Using VASP with PBEsol, the band gap and minimum optical phonon frequency were calculated for 18 crystals of three elements. The table shows the results.

```
crystal     structure  band gap (eV)  min. optical phonon at Γ (cm⁻¹)
Li3ClO          Pm-3m          4.747                            151.5
ZnCdF4           Cmmm          2.827                             36.8
ZrGe2O6          Immm          0.786                           −373.7
K2ZnO2           Immm          0.520                           −138.4
ZrPdSn   half-Heusler          0.498                            176.3
YCuTe2           P3m1          0.383                             70.8
SiGe2Sn         I-42d          0.345                             61.6
TlCuO            Cmcm          0.233                           −110.5
SrHfC4           C2/m          0.000                             94.3
Mg6HgO7        I4/mmm          0.000                           −133.7
BaPbO3            R3m          0.000                             37.9
TaNbIr2        P4/mmm          0.000                             91.7
AlNiRu2       Heusler          0.000                            148.3
Zn3SnO4          P3m1          0.000                             11.9
LuWO4            Cmmm          0.000                             58.0
Nb2SeS          P-6m2          0.000                            150.3
TiAlRu2        P4/mmm          0.000                            159.1
Hg4SeS3          P3m1          0.000                             19.0
```

For the minimum optical phonon frequency, the extremes are ZrPdSn at 176.3 cm⁻¹ and ZrGe2O6 at −373.7 cm⁻¹. Comparing the minimum optical phonon frequency with the band gap does not reveal any clear pattern here.

Negative entries in this phonon table are how imaginary frequencies are listed. When one appears, the structure is not stable in the form given.